This brief covers 11 palladium-doped crystals. For each, it gives distance to the site's neighbours and change in volume per atom. The values come from PBEsol calculations run in VASP.

```
crystal    crystal structure                                                             defect  mean distance to neighbours (Å)  change in volume (%)
Al2CoRu                 R-3m                                         Pd-doped, cell of 32 atoms                           2.7166                   1.1
Al4NiRu                 R-3m                                         Pd-doped, cell of 24 atoms                           2.5573                   0.4
BaNiO3                P6_3mc                                         Pd-doped, cell of 30 atoms                           1.9956                   2.3
LiAg3I4                P-43m                                         Pd-doped, cell of 32 atoms                           2.6795                  -0.8
Ba6Ni5O15                R32                                         Pd-doped, cell of 26 atoms                           2.0001                   2.1
Al6Cu2Ru               P-3m1                                         Pd-doped, cell of 36 atoms                           2.5515                   0.6
IrSi                   P2_13                                         Pd-doped, cell of 32 atoms                           2.7353                   0.2
Fe7Co                  Im-3m                                         Pd-doped, cell of 32 atoms                           2.5028                   1.9
Zr2Rh                 I4/mcm                                         Pd-doped, cell of 24 atoms                           2.7983                   0.2
Cu3SbSe4               I-42m                                         Pd-doped, cell of 32 atoms                           2.4396                   0.6
Cu2ZnSnS4                I-4  Pd-doped, +2% biaxial strain in the (001) plane, cell of 32 atoms                           2.3649                   0.8
```

Sorting by change in volume per atom roughly reverses the order by distance to the site's neighbours. The crystals with a larger change in volume per atom mostly show a smaller distance to the site's neighbours. Not every pair fits. For Pd-doped Al2CoRu, the change in volume per atom is 1.1 %, larger than the 0.6 % of Pd-doped Al6Cu2Ru. Its distance to the site's neighbours of 2.7166 Å is larger than the 2.5515 Å of Pd-doped Al6Cu2Ru. The tendency also breaks for Pd-doped Fe7Co and Pd-doped Cu2ZnSnS4. Pd-doped Fe7Co leads in change in volume per atom with 1.9 % to 0.8 %. Its distance to the site's neighbours of 2.5028 Å is nonetheless larger than the 2.3649 Å found for Pd-doped Cu2ZnSnS4. A mean distance to the site's neighbours of 2.1843 Å holds for the 3 crystals that contain nickel. The remaining ones average 2.5986 Å. Pd-doped Zr2Rh has the largest distance to the site's neighbours in the table: 2.7983 Å. Pd-doped BaNiO3 has the smallest: 1.9956 Å.